**Mean nearest-neighbour distance and density for a set of crystals of space group Cc**

For 8 crystals of space group Cc, the mean nearest-neighbour distance and density were calculated with SevenNet-0, using SevenNet, and are collected in the table that follows. The mean atomic mass is given for reference. It is determined by the formula rather than by the calculations.

| crystal | mean atomic mass (u) | mean nearest-neighbour distance (Å) | density (g/cm³) |
|---|---|---|---|
| SiO2 | 20.03 | 1.6211 | 2.10 |
| LiNbSO2 | 32.78 | 2.0049 | 3.89 |
| AlCuSeS | 50.39 | 2.3249 | 4.11 |
| Ga2Se3 | 75.27 | 2.4169 | 4.80 |
| GaCuSeS | 61.08 | 2.3408 | 4.88 |
| Ge2SiN4 | 32.77 | 1.7932 | 4.98 |
| InCuSeS | 72.35 | 2.3996 | 5.12 |
| SiPb2N4 | 71.22 | 1.9562 | 8.36 |

In most cases, the crystals whose mean nearest-neighbour distance is larger are also those whose mean atomic mass is higher. The tendency does not hold in every case. Compare AlCuSeS and SiPb2N4: the former has the larger mean nearest-neighbour distance (2.3249 Å against 1.9562 Å), but its mean atomic mass is lower (50.39 u against 71.22 u).